Calculations with SevenNet-l3i5, run in SevenNet 0.13.0, supplied the density and elastic constant C33 of the 10 crystals of space group R3 collected in the table below.

```json
[
  {"crystal": "AlGaIn2Se6", "density (g/cm³)": 5.5, "C33 (GPa)": 92.3},
  {"crystal": "Lu2ScAlO6", "density (g/cm³)": 7.3, "C33 (GPa)": 236.3},
  {"crystal": "Li2NbBiO6", "density (g/cm³)": 5.5, "C33 (GPa)": 91.7},
  {"crystal": "Co3NiSi3Ge", "density (g/cm³)": 7.2, "C33 (GPa)": 296.3},
  {"crystal": "LaScAlBiO6", "density (g/cm³)": 6.3, "C33 (GPa)": 164.7},
  {"crystal": "ZrTiMn2O6", "density (g/cm³)": 4.8, "C33 (GPa)": 194.3},
  {"crystal": "TiAl3O6", "density (g/cm³)": 4.0, "C33 (GPa)": 356.2},
  {"crystal": "GeSb2O6", "density (g/cm³)": 5.5, "C33 (GPa)": 202.7},
  {"crystal": "PbSb2O6", "density (g/cm³)": 6.6, "C33 (GPa)": 34.7},
  {"crystal": "SnSb2O6", "density (g/cm³)": 5.4, "C33 (GPa)": 120.8}
]
```

At one end of the range stands TiAl3O6, whose elastic constant C33 of 356.2 GPa is the highest here. At the other end is PbSb2O6, with 34.7 GPa. Comparing the density with the elastic constant C33 reveals no obvious pattern among these crystals. Going down the group for one element while the rest stays fixed pushes the elastic constant C33 downwards without interruption: GeSb2O6 202.7 GPa, SnSb2O6 120.8 GPa, PbSb2O6 34.7 GPa. A mean elastic constant C33 of 119.4 GPa for the 3 crystals that contain antimony stands against 204.5 GPa for all the others.